## Calculated defect formation energy and maximum shift of a host atom of point defects in crystals that contain arsenic

For 9 point defects in crystals that contain arsenic, the defect formation energy and maximum shift of a host atom given below were calculated with r2SCAN using VASP 6.6.1.

<table>
<tr><th>crystal</th><th>crystal structure</th><th>defect</th><th>defect formation energy (eV)</th><th>max. shift of a host atom (Å)</th></tr>
<tr><td>Ga8As7N</td><td>R3</td><td>Ga vacancy (site 3 of 4), cell of 31 atoms</td><td>2.10</td><td>0.802</td></tr>
<tr><td>SrPd2AsP</td><td>I4mm</td><td>Sr interstitial, cell of 26 atoms</td><td>3.27</td><td>2.505</td></tr>
<tr><td>Sr3AsBr3</td><td>Pm-3m</td><td>As vacancy, cell of 27 atoms</td><td>4.83</td><td>0.073</td></tr>
<tr><td>K5SnAs3</td><td>P2_1/c</td><td>As vacancy (6-fold site), cell of 35 atoms</td><td>1.86</td><td>0.381</td></tr>
<tr><td>LiMgAs</td><td>half-Heusler</td><td>Mg-on-Li antisite, cell of 48 atoms</td><td>1.65</td><td>0.071</td></tr>
<tr><td>AlGa5As2N4</td><td>P3m1</td><td>As vacancy (next to 3 Al and 1 Ga), cell of 35 atoms</td><td>−0.31</td><td>0.478</td></tr>
<tr><td>B3AsP2</td><td>Pmm2</td><td>B vacancy (site 3 of 4), cell of 23 atoms</td><td>3.21</td><td>0.072</td></tr>
<tr><td>B2AsP</td><td>P-4m2</td><td>As vacancy, cell of 31 atoms</td><td>5.41</td><td>0.100</td></tr>
<tr><td>Al5InSb3As3</td><td>P3m1</td><td>As vacancy (next to 4 Al), cell of 35 atoms</td><td>4.20</td><td>0.735</td></tr>
</table>

- Across the table, maximum shift of a host atom does not follow defect formation energy in any evident way.
- The defect formation energy of the Sr interstitial in SrPd2AsP (3.27 eV) is close to that of the B vacancy in B3AsP2 (3.21 eV), while the maximum shift of a host atom is 2.505 Å and 0.072 Å respectively.
- The largest maximum shift of a host atom, 2.505 Å, belongs to the Sr interstitial in SrPd2AsP, the smallest, 0.071 Å, to the Mg-on-Li antisite in LiMgAs.

The energies refer to neutral defects and to the exchange of atoms with the pure elements.